Below are calculated densities of states near the Fermi level for 9 crystals that contain indium. The method throughout is r2SCAN, and the code is VASP. We did not relax the structures again here. They come from an earlier relaxation with PBEsol. Keep in mind that the mean atomic mass is fixed by the formula and is not an output of the calculations.

| crystal | structure | mean atomic mass (u) | DOS within 0.2 eV of the Fermi level (states/eV per atom) |
|---|---|---|---|
| InRuF4 | P-43m | 48.6 | 0.97 |
| InAgSO | P3m1 | 67.7 | 0.36 |
| Al3InSb4 | Pmm2 | 85.4 | 0.59 |
| In2Ni2CuAg | Amm2 | 86.4 | 0.44 |
| In4Sb2PN | R3m | 93.5 | 0.16 |
| InBiS2 | P-6m2 | 97.0 | 0.18 |
| ScTaIn2As2 | F222 | 100.9 | 0.43 |
| In3Sb2P | P3m1 | 103.2 | 0.03 |
| InAuTe2 | P3m1 | 141.7 | 0.19 |

No crystal in the table has a density of states near the Fermi level above that of InRuF4 (0.97 states/eV per atom) or below that of In3Sb2P (0.03 states/eV per atom). The mean atomic mass and the density of states near the Fermi level mostly move in opposite directions here, with a few crystals out of step. Take In2Ni2CuAg (mean atomic mass 86.4 u, density of states near the Fermi level 0.44 states/eV per atom) and InAgSO (mean atomic mass 67.7 u, density of states near the Fermi level 0.36 states/eV per atom). The first has the higher mean atomic mass, but its density of states near the Fermi level is higher, which goes against the trend.